Band gap on the k-point mesh and maximum atomic spin moment of crystals that contain fluorine

VASP 6.6.1 calculations at the PBE+U level gave the band gap on the k-point mesh and maximum atomic spin moment of 9 crystals that contain fluorine shown in the table. Zero stands for any gap under 0.1 eV.

| crystal | gap on the k-point mesh (eV) | max. spin moment of an atom (μB) |
|---|---|---|
| BaCrInF7 (C2/c) | 1.91 | 3.8 |
| Co2OF2 (I4/mmm) | 2.45 | 2.7 |
| TiCrO3F2 (Cmcm) | 0.00 | 2.5 |
| MnMoO3F2 (Cmcm) | 2.66 | 4.7 |
| Mn3BiF12 (Im-3m) | 0.00 | 3.9 |
| Ni5AgF12 (Cmmm) | 0.00 | 1.8 |
| Li3Mn2AgF12 (P-3) | 1.14 | 3.0 |
| Rb2VTlF6 (P-1) | 2.59 | 1.9 |
| BaCrAgF6 (P-31c) | 3.11 | 2.9 |

A clear trend of the maximum atomic spin moment with the band gap on the k-point mesh is not found for these crystals.